A table of substitution energy, distance to the site's neighbours and change in volume per atom for antimony-doped crystals

This table lists the substitution energy, distance to the site's neighbours and change in volume per atom of 9 antimony-doped crystals. The values were calculated with PBEsol in GPAW.

```
crystal    crystal structure                      defect  substitution energy (eV)  mean distance to neighbours (Å)  change in volume (%)
WSiGe                   I4mm  Sb-doped, cell of 27 atoms                      1.53                           2.7324                 1.945
ZnCd5SeS5                 P2  Sb-doped, cell of 24 atoms                      2.31                           2.7163                 2.451
Si5Ge7                  P3m1  Sb-doped, cell of 36 atoms                      0.78                           2.6208                 1.789
SiGe3                   P3m1  Sb-doped, cell of 36 atoms                      0.79                           2.6105                 1.595
Ge4SnC                  P3m1  Sb-doped, cell of 24 atoms                      0.15                           2.5956                 0.857
Si3Ge                  P-4m2  Sb-doped, cell of 32 atoms                      0.87                           2.5718                 1.044
Al4AsP3                  R3m  Sb-doped, cell of 32 atoms                      1.08                           2.5614                 1.563
Ge6SnC                  P3m1  Sb-doped, cell of 32 atoms                      0.96                           2.3694                 0.480
C                    diamond  Sb-doped, cell of 32 atoms                     14.04                           1.9223                 9.774
```

The highest substitution energy in the table belongs to Sb-doped C (14.04 eV). The lowest substitution energy belongs to Sb-doped Ge4SnC (0.15 eV). In most cases, a higher substitution energy goes with a larger change in volume per atom. The trend does not hold for Sb-doped Ge6SnC and Sb-doped Si5Ge7. Sb-doped Ge6SnC has a substitution energy of 0.96 eV, while Sb-doped Si5Ge7 has 0.78 eV. However, Sb-doped Ge6SnC has a change in volume per atom of 0.480 %, which is smaller than the 1.789 % of Sb-doped Si5Ge7. Of the crystals in the table, 6 contain germanium. Their mean substitution energy is 0.85 eV. The mean substitution energy of all others is 5.81 eV. We consider only neutral defects. Each energy assumes that atoms are exchanged with the pure elements.